**Table of density and mean nearest-neighbour distance for crystals of space group P4/mmm**

Listed below are 16 crystals of space group P4/mmm with their density and mean nearest-neighbour distance. The values were calculated in the unnamed code at the PBEsol level. The mean atomic mass in the table was not a result of the calculations but followed from the formula.

| crystal | density (g/cm³) | mean nearest-neighbour distance (Å) | mean atomic mass (u) |
|---|---|---|---|
| La6MgGa | 6.4 | 3.4296 | 115.9 |
| SrCd2Ag | 7.3 | 3.0419 | 105.1 |
| MgTi | 3.2 | 2.8849 | 36.1 |
| Pt3Rh | 19.5 | 2.7156 | 172.0 |
| Zn2AgAu | 11.9 | 2.7106 | 108.9 |
| CoCuAg2 | 10.1 | 2.6904 | 84.6 |
| Ti2AlRu3 | 8.5 | 2.6076 | 71.0 |
| Al3NiRh2 | 7.5 | 2.5334 | 57.6 |
| Al2Ru | 5.2 | 2.5274 | 51.7 |
| Al2Cu | 4.1 | 2.4890 | 39.2 |
| GaRh5P | 10.6 | 2.4524 | 87.9 |
| MnFeCo6 | 9.4 | 2.4224 | 58.0 |
| Li4SO | 1.8 | 2.1727 | 12.6 |
| Sr2NbInO6 | 5.8 | 2.1420 | 47.9 |
| Na2Si2O5 | 3.5 | 1.8729 | 20.2 |
| CrWO6 | 5.4 | 1.8316 | 41.5 |

Crystals with a larger mean nearest-neighbour distance mostly had a higher mean atomic mass as well. MgTi and GaRh5P went against this. With a mean nearest-neighbour distance of 2.8849 Å, MgTi exceeded GaRh5P, at 2.4524 Å, yet the mean atomic mass of MgTi was 36.1 u and thus lower than the 87.9 u of GaRh5P. Although Pt3Rh and CoCuAg2 were almost equal in mean nearest-neighbour distance (2.7156 Å and 2.6904 Å), their mean atomic mass was not: 172.0 u for Pt3Rh and 84.6 u for CoCuAg2.